# The minimum optical phonon frequency and maximum zone-centre phonon frequency without LO shift of crystals of space group P4mm

The table lists 8 crystals of space group P4mm with their minimum optical phonon frequency and maximum zone-centre phonon frequency without LO shift. All values were calculated with MACE-MPA-0+D3(BJ) in MACE.

| crystal | min. optical phonon at Γ (cm⁻¹) | max. phonon at Γ, no LO shift (cm⁻¹) |
|---|---|---|
| KYTaInO6 | -93 | 780.8 |
| SrTiO3 | -43 | 540.5 |
| Li2ICl | 112 | 368.2 |
| ScAl2InN4 | -143 | 747.8 |
| YScAl2N4 | -221 | 787.6 |
| Sb2IBrO2 | -43 | 433.4 |
| ZrHfPb2O6 | -71 | 748.5 |
| ZrSnO3 | -94 | 588.1 |

As a tendency, the maximum zone-centre phonon frequency without LO shift is lower in crystals whose minimum optical phonon frequency is higher. Compare KYTaInO6 with ScAl2InN4. The minimum optical phonon frequency is -93 cm⁻¹ for KYTaInO6 and -143 cm⁻¹ for ScAl2InN4. The maximum zone-centre phonon frequency without LO shift is 780.8 cm⁻¹ for KYTaInO6 and 747.8 cm⁻¹ for ScAl2InN4, so it is higher for the crystal with the higher minimum optical phonon frequency. KYTaInO6 and ZrSnO3 have nearly the same minimum optical phonon frequency, -93 cm⁻¹ and -94 cm⁻¹. Their maximum zone-centre phonon frequencies without LO shift differ clearly, with 780.8 cm⁻¹ against 588.1 cm⁻¹. Li2ICl has the highest minimum optical phonon frequency in the table, 112 cm⁻¹. YScAl2N4 has the lowest, -221 cm⁻¹. Negative entries in the phonon table mark imaginary frequencies. Where one appears, the structure is not stable in this form.